We calculated the formation energies of 14 crystals of four elements with PBEsol. The calculations were run in SIESTA 5.4.2, and the results are collected in the table below. Unlike the other columns, the mean atomic mass was not calculated but simply taken from the formula.

| crystal | structure | mean atomic mass (u) | formation energy (eV/atom) |
|---|---|---|---|
| AlGa2BiN4 | Pm | 53.9 | -0.431 |
| Li6BrClO2 | P4/mmm | 18.9 | -1.985 |
| PbSbAsO6 | P-31c | 55.5 | -1.224 |
| CsRbGeI6 | F-43m | 116.9 | -1.131 |
| HfTiCN | Cm | 63.1 | -1.596 |
| Ba2ScNbO6 | P4/mmm | 50.9 | -3.315 |
| LuInCuAu | F-43m | 137.6 | -0.496 |
| SrZrPI | R3m | 84.2 | -1.257 |
| AlIn2AsP2 | P3m1 | 65.6 | -0.277 |
| Sc3AlGa4O12 | R3 | 31.6 | -2.735 |
| Zr3HfC3N | R3m | 62.8 | -1.319 |
| YScAl2O6 | I-42m | 28.4 | -3.382 |
| Ga5InAs2N4 | Cm | 55.8 | -0.311 |
| ZnCdHg2Te4 | Cm | 136.2 | -0.187 |

Broadly, the formation energy follows the mean atomic mass: a higher mean atomic mass mostly goes with a higher formation energy. One exception is HfTiCN. Its mean atomic mass is higher than that of AlGa2BiN4 (63.1 u against 53.9 u), yet its formation energy is lower (-1.596 eV/atom against -0.431 eV/atom). Another case that does not follow the tendency involves SrZrPI and Ga5InAs2N4. With 84.2 u, the mean atomic mass of SrZrPI is higher than the 55.8 u of Ga5InAs2N4, while the formation energy of SrZrPI is lower, -1.257 eV/atom against -0.311 eV/atom. Of the crystals listed, 3 contain scandium. Their mean formation energy is -3.144 eV/atom, while that of the others is -0.929 eV/atom. The formation energy ranges from -3.382 eV/atom for YScAl2O6 to -0.187 eV/atom for ZnCdHg2Te4.